Calculated outward shift of the neighbours, maximum shift of a host atom and defect formation energy of 8 point defects in crystals that contain rhodium are given below. Method: SevenNet-l3i5. Program: SevenNet.

```
crystal     crystal structure                                                defect  mean outward shift of neighbours (Å)  max. shift of a host atom (Å)  defect formation energy (eV)
Rh                        fcc                          Rh vacancy, cell of 26 atoms                                 -0.02                          0.016                           1.2
PtRh                     R-3m                   Pt-on-Rh antisite, cell of 32 atoms                                  0.01                          0.029                          -0.1
RhPb2                  I4/mcm                          Rh vacancy, cell of 23 atoms                                  0.01                          0.054                           0.4
YRh2              cubic Laves                    Y-on-Rh antisite, cell of 24 atoms                                  0.01                          0.147                           0.3
ZnRh2O4                spinel                          Rh vacancy, cell of 55 atoms                                  0.17                          0.185                           0.9
RhO2                 P4_2/mnm                          Rh vacancy, cell of 23 atoms                                  0.14                          0.218                           3.1
Al10Ni3Rh2             P4/mmm  Al vacancy (next to 6 Al and 4 Ni), cell of 29 atoms                                 -0.02                          0.233                           1.3
LaRhSi3                  I4mm                          Rh vacancy, cell of 24 atoms                                 -0.12                          0.434                           2.9
```

The Rh vacancy in ZnRh2O4 has the largest outward shift of the neighbours in the table (0.17 Å), the Rh vacancy in LaRhSi3 the smallest (-0.12 Å). No clear connection between defect formation energy and outward shift of the neighbours is apparent here.

Neutral defects only. The reference for exchanged atoms is the pure elements.